The following 16 crystals of space group P-4m2 that contain tellurium are shown with band gaps. The calculations used LDA and were run in GPAW. Before these calculations, all crystal structures had been relaxed with PBEsol. The mean atomic mass was not calculated with the other values. It is taken from the formula.

```
crystal,band gap (eV),mean atomic mass (u)
ZnCdTe2,0.7,108.25
Hg2TeS,0.0,140.21
HgCdTe2,0.0,142.05
CuAsTe2,0.0,98.42
CrCuTe2,0.0,92.69
MgCdTe2,1.3,97.98
Zn3CdTe4,0.9,102.37
ZnCd2HgTe4,0.2,125.15
Zn2TeSe,0.8,84.33
Hg4Te3Se,0.0,158.02
Cd4Te3Se,0.4,113.93
Zr2FeBiTe2,0.0,117.08
Be2TeSe,3.3,56.15
Zn4Te3Se,1.0,90.41
Mg3CdTe4,1.7,86.97
HgZnTe2,0.0,130.29
```

Most pairs of crystals follow one pattern. The one with the larger band gap has the lower mean atomic mass. Compare Cd4Te3Se and CrCuTe2. The band gap is larger for Cd4Te3Se (0.4 eV) than for CrCuTe2 (0.0 eV). The mean atomic mass is higher for Cd4Te3Se (113.93 u) than for CrCuTe2 (92.69 u). Going down the group in Zn4Te3Se 1.0 eV, Cd4Te3Se 0.4 eV, Hg4Te3Se 0.0 eV, the band gap falls at each step.